### Fermi velocity and Young's modulus of crystals with the Heusler structure

We calculated the Fermi velocity and Young's modulus of 6 crystals with the Heusler structure at the r2SCAN level with the unnamed plane-wave code. The values are listed in the table below.

| crystal | mean Fermi velocity (×10⁵ m/s) | Young's modulus (GPa) |
|---|---|---|
| Ac2ZnPb | 4.060 | 45.3 |
| LiAl2Co | 5.363 | 192.3 |
| GaFeCo2 | 4.876 | 272.2 |
| AlGaRu2 | 5.228 | 290.0 |
| Al2FeRh | 5.242 | 319.0 |
| Al2RhOs | 9.268 | 344.6 |

Crystals with a higher Fermi velocity generally also have a higher Young's modulus, although the trend is not without exceptions. A comparison of LiAl2Co and AlGaRu2 runs against this tendency. LiAl2Co has the higher Fermi velocity of the two (5.363 ×10⁵ m/s against 5.228 ×10⁵ m/s), while its Young's modulus (192.3 GPa) is lower than that of AlGaRu2 (290.0 GPa). The Fermi velocity ranges from 4.060 ×10⁵ m/s for Ac2ZnPb to 9.268 ×10⁵ m/s for Al2RhOs.